Calculations with AM05+U, run in VASP, supply the band gaps of the 7 crystals that contain vanadium in the table. All calculations start from structures that PBE had already relaxed. We derive the mean atomic mass from the formula rather than from the calculations.

| crystal | structure | band gap (eV) | mean atomic mass (u) |
|---|---|---|---|
| V2Tl4O7 | P-3m1 | 2.9 | 79.3 |
| Li4VSbO6 | C2 | 1.8 | 24.7 |
| Li8V2SbAsO12 | C2 | 1.7 | 22.8 |
| VZn4AlO8 | P2/m | 1.1 | 33.4 |
| Li4VAsO6 | C2 | 0.9 | 20.8 |
| MgVCu2O4 | P-6m2 | 0.0 | 33.3 |
| KLaV2O6 | P4/mmm | 0.0 | 37.6 |

Across the table, the band gap and the mean atomic mass appear unrelated.